**Crystals of space group P31m that contain tellurium: lattice parameter a and minimum direct gap**

Given below: lattice parameter a and minimum direct gap of 9 crystals of space group P31m that contain tellurium. All values were calculated with r2SCAN, using VASP.

```
crystal       a (Å)  minimum direct gap (eV)
Zn6Te5O      7.1611                    0.440
Cd6Te5Se     7.9357                    1.096
ZnCd5Te6     7.9270                    1.252
Cd6TeS5      7.3456                    1.395
Zn6Te5S      7.3228                    1.595
Zn6Te5Se     7.3784                    1.628
Mg3Zn2CdTe6  7.7743                    1.848
Zn6TeS5      6.7363                    2.313
Mg5ZnTe6     7.8450                    2.809
```

The lattice parameter a is largest for Cd6Te5Se (7.9357 Å) and smallest for Zn6TeS5 (6.7363 Å). No clear link between minimum direct gap and lattice parameter a is visible here. In the series Zn6Te5O 7.1611 Å, Zn6Te5S 7.3228 Å, Zn6Te5Se 7.3784 Å, one element moves down its group, and the lattice parameter a rises at each step. The 3 crystals that contain sulfur have a mean lattice parameter a of 7.1349 Å, the others one of 7.6703 Å.